Here we have 12 crystals with the cubic perovskite structure, and the table gives their lattice parameters a as we calculate them with PBE in VASP. The formula alone fixes the mean atomic mass, so that column needs no calculation.

| crystal | mean atomic mass (u) | a (Å) |
|---|---|---|
| KAlPb3 | 138 | 5.961 |
| ZrCrSb3 | 102 | 5.526 |
| CdIrS3 | 80 | 4.716 |
| ZrHfS3 | 73 | 4.863 |
| CoCuBr3 | 72 | 5.026 |
| BeRuSe3 | 69 | 4.857 |
| WBrF3 | 64 | 4.161 |
| NaWF3 | 53 | 4.069 |
| WSiB3 | 49 | 3.828 |
| RuBrF3 | 48 | 4.176 |
| CrInF3 | 45 | 4.238 |
| LiBeF3 | 15 | 3.539 |

Of all these crystals, LiBeF3 shows the smallest lattice parameter a at 3.539 Å, while KAlPb3 reaches 5.961 Å, the largest lattice parameter a here. The table shows a clear tendency. Crystals whose lattice parameter a is larger mostly have a mean atomic mass that is higher too. Not every pair follows it. CrInF3 has a lattice parameter a of 4.238 Å and NaWF3 one of 4.069 Å, but the mean atomic mass of CrInF3 is 45 u, which is lower than the 53 u of NaWF3. If we split the table, the 5 crystals that contain fluorine average 4.037 Å in lattice parameter a, while the rest average 4.968 Å.